The following table gives outward shift of the neighbours and maximum shift of a host atom for each of 17 point defects in crystals that contain indium, as calculated at the PET-OMat-S level in UPET.

```json
[
  {"crystal": "In4Sb2AsP", "crystal structure": "R3m", "defect": "In-on-Sb antisite (site 1 of 2), cell of 32 atoms", "mean outward shift of neighbours (Å)": 0.01, "max. shift of a host atom (Å)": 0.1},
  {"crystal": "GaInAsP", "crystal structure": "Cm", "defect": "As-on-In antisite (next to 3 As and 1 P), cell of 24 atoms", "mean outward shift of neighbours (Å)": -0.02, "max. shift of a host atom (Å)": 0.0},
  {"crystal": "Al3In3As2P4", "crystal structure": "Cm", "defect": "Al-on-In antisite (next to 4 P), cell of 36 atoms", "mean outward shift of neighbours (Å)": -0.15, "max. shift of a host atom (Å)": 0.2},
  {"crystal": "GaIn5As5P", "crystal structure": "P3m1", "defect": "As vacancy (site 3 of 5), cell of 35 atoms", "mean outward shift of neighbours (Å)": -0.23, "max. shift of a host atom (Å)": 0.3},
  {"crystal": "TiInF4", "crystal structure": "P-43m", "defect": "In vacancy, cell of 23 atoms", "mean outward shift of neighbours (Å)": 0.18, "max. shift of a host atom (Å)": 0.2},
  {"crystal": "Al2In2BiP3", "crystal structure": "Pm", "defect": "Al-on-In antisite (next to 1 Bi and 3 P), cell of 32 atoms", "mean outward shift of neighbours (Å)": -0.15, "max. shift of a host atom (Å)": 0.2},
  {"crystal": "In2Co3S2", "crystal structure": "R-3m", "defect": "In-on-Co antisite, cell of 28 atoms", "mean outward shift of neighbours (Å)": 0.41, "max. shift of a host atom (Å)": 0.4},
  {"crystal": "Al4GaInN6", "crystal structure": "P3m1", "defect": "N vacancy (site 1 of 6), cell of 35 atoms", "mean outward shift of neighbours (Å)": -0.01, "max. shift of a host atom (Å)": 0.4},
  {"crystal": "AlInAsP", "crystal structure": "R3m", "defect": "Al vacancy, −1.5% biaxial strain in the (0001) plane, cell of 27 atoms", "mean outward shift of neighbours (Å)": -0.60, "max. shift of a host atom (Å)": 2.2},
  {"crystal": "GaInN2", "crystal structure": "P3m1", "defect": "N vacancy (next to 1 Ga and 3 In), cell of 31 atoms", "mean outward shift of neighbours (Å)": -0.05, "max. shift of a host atom (Å)": 0.2},
  {"crystal": "Y2Sc2InN5", "crystal structure": "C2/m", "defect": "N vacancy (next to 1 In, 3 Sc and 2 Y), cell of 29 atoms", "mean outward shift of neighbours (Å)": 0.04, "max. shift of a host atom (Å)": 0.4},
  {"crystal": "AlGaIn2P4", "crystal structure": "R3m", "defect": "P vacancy (next to 1 Ga and 3 In), cell of 31 atoms", "mean outward shift of neighbours (Å)": -0.12, "max. shift of a host atom (Å)": 0.2},
  {"crystal": "Al2InAs2P", "crystal structure": "P3m1", "defect": "P-on-As antisite (next to 4 Al), cell of 54 atoms", "mean outward shift of neighbours (Å)": -0.07, "max. shift of a host atom (Å)": 0.1},
  {"crystal": "InAlSb2", "crystal structure": "P3m1", "defect": "Al-on-Sb antisite (next to 1 Al and 3 In), cell of 36 atoms", "mean outward shift of neighbours (Å)": -0.13, "max. shift of a host atom (Å)": 0.2},
  {"crystal": "Ga3In2Sb5", "crystal structure": "R3m", "defect": "Ga vacancy (site 2 of 3), cell of 29 atoms", "mean outward shift of neighbours (Å)": -0.26, "max. shift of a host atom (Å)": 0.6},
  {"crystal": "InN", "crystal structure": "rock salt", "defect": "In vacancy, cell of 31 atoms", "mean outward shift of neighbours (Å)": 0.17, "max. shift of a host atom (Å)": 0.2},
  {"crystal": "ScGaIn2O6", "crystal structure": "R3", "defect": "Ga vacancy, cell of 39 atoms", "mean outward shift of neighbours (Å)": 0.25, "max. shift of a host atom (Å)": 0.3}
]
```

- Of all entries, the Al vacancy in AlInAsP shows the smallest outward shift of the neighbours, -0.60 Å, and the In-on-Co antisite in In2Co3S2 the largest, 0.41 Å.
- The maximum shift of a host atom does not follow the outward shift of the neighbours in any evident way for this set of crystals.
- If the table is split into the 8 crystals that contain phosphorus and the remainder, the mean outward shift of the neighbours is -0.17 Å in the first group and 0.07 Å in the second.